# Crystals that contain selenium: effective electron mass, band gap and effective hole mass

Calculations with WC in GPAW 26.7.0 give the effective electron mass, band gap and effective hole mass shown here. The set holds 9 crystals that contain selenium. The structures were relaxed beforehand with r2SCAN, a different method. Mean atomic mass needs no calculation. The formula alone gives it.

| crystal | electron mass (mₑ) | band gap (eV) | mean atomic mass (u) | hole mass (mₑ) |
|---|---|---|---|---|
| Bi2Se2ICl (Pmn2_1) | 0.455 | 1.4 | 123 | 1.563 |
| ZnPbTeSe (P3m1) | 0.380 | 0.6 | 120 | 0.370 |
| BiSeCl (Pnma) | 0.358 | 1.6 | 108 | 1.424 |
| Zn3Te2Se (Imm2) | 0.080 | 1.0 | 88 | 0.186 |
| NaIn2AgSe4 (I-4) | 0.100 | 0.6 | 85 | 0.269 |
| Ca4Te3Se (P-4m2) | 0.274 | 2.4 | 78 | 1.407 |
| LiInSe2 (Pna2_1) | 0.212 | 1.6 | 70 | 0.557 |
| LiGaSe2 (Pna2_1) | 0.240 | 2.1 | 59 | 0.526 |
| LiAlSe2 (Pna2_1) | 0.247 | 3.0 | 48 | 0.693 |

The largest effective electron mass belongs to Bi2Se2ICl (0.455 mₑ). The smallest effective electron mass belongs to Zn3Te2Se (0.080 mₑ). Effective hole mass and effective electron mass tend to move together. Where the effective hole mass is larger, the effective electron mass is mostly larger. Not every crystal fits. LiAlSe2 has a larger effective hole mass than ZnPbTeSe (0.693 mₑ against 0.370 mₑ), but a smaller effective electron mass (0.247 mₑ against 0.380 mₑ). Consider the series LiAlSe2 0.247 mₑ, LiGaSe2 0.240 mₑ, LiInSe2 0.212 mₑ. One element moves down a group, and the effective electron mass decreases each time.